Below are the maximum atomic spin moment and mean nearest-neighbour distance for 13 crystals of space group Cmmm, calculated with PBEsol as implemented in the unnamed code. The mean atomic mass in the table is not a calculated result but follows directly from the formula.

| crystal | max. spin moment of an atom (μB) | mean nearest-neighbour distance (Å) | mean atomic mass (u) |
|---|---|---|---|
| TiV3O8 | 0.78 | 1.903 | 27.4 |
| V3WO8 | 1.07 | 1.921 | 38.7 |
| Ti2VWO8 | 1.36 | 1.932 | 38.2 |
| VSnO4 | 0.85 | 1.941 | 38.9 |
| InMoO4 | 0.59 | 1.975 | 45.8 |
| Zr2VWO8 | 1.68 | 1.975 | 45.4 |
| Hf2VWO8 | 1.69 | 1.976 | 60.0 |
| MnCoF4 | 4.16 | 2.035 | 31.6 |
| Zr2HfVN4 | 0.95 | 2.218 | 58.5 |
| Al3Fe5 | 2.03 | 2.418 | 45.0 |
| Mn3Co2IrGe6 | 1.92 | 2.449 | 75.9 |
| Li2FeCl4 | 3.43 | 2.463 | 30.2 |
| Mn3CoIr2Ge6 | 1.86 | 2.466 | 87.0 |

As a rough rule in this table, the maximum atomic spin moment is larger for crystals whose mean nearest-neighbour distance is larger, although not every pair follows it. This does not hold for Mn3CoIr2Ge6 and MnCoF4: the mean nearest-neighbour distance of Mn3CoIr2Ge6 is larger (2.466 Å compared with 2.035 Å), but its maximum atomic spin moment is smaller, 1.86 μB against 4.16 μB.